Here the calculated Fermi velocity and lattice parameter c are shown for 9 crystals of the WC type. The values come from PBEsol calculations carried out in CP2K.

```json
[
  {"crystal": "TiTe", "mean Fermi velocity (×10⁵ m/s)": 1.9, "c (Å)": 3.64},
  {"crystal": "NbP", "mean Fermi velocity (×10⁵ m/s)": 3.0, "c (Å)": 3.33},
  {"crystal": "LuHf", "mean Fermi velocity (×10⁵ m/s)": 3.1, "c (Å)": 5.11},
  {"crystal": "NbAs", "mean Fermi velocity (×10⁵ m/s)": 3.3, "c (Å)": 3.49},
  {"crystal": "NbC", "mean Fermi velocity (×10⁵ m/s)": 3.8, "c (Å)": 2.87},
  {"crystal": "NbS", "mean Fermi velocity (×10⁵ m/s)": 5.9, "c (Å)": 3.30},
  {"crystal": "TaS", "mean Fermi velocity (×10⁵ m/s)": 6.6, "c (Å)": 3.31},
  {"crystal": "WN", "mean Fermi velocity (×10⁵ m/s)": 7.3, "c (Å)": 2.87},
  {"crystal": "SnC", "mean Fermi velocity (×10⁵ m/s)": 8.3, "c (Å)": 3.10}
]
```

In this table, a higher Fermi velocity mostly goes along with a smaller lattice parameter c. One exception is TaS compared with NbC: its Fermi velocity is higher, 6.6 ×10⁵ m/s against 3.8 ×10⁵ m/s, but its lattice parameter c of 3.31 Å is larger than the 2.87 Å of NbC. Of the crystals in the table, SnC has the highest Fermi velocity, at 8.3 ×10⁵ m/s, and TiTe has the lowest, at 1.9 ×10⁵ m/s.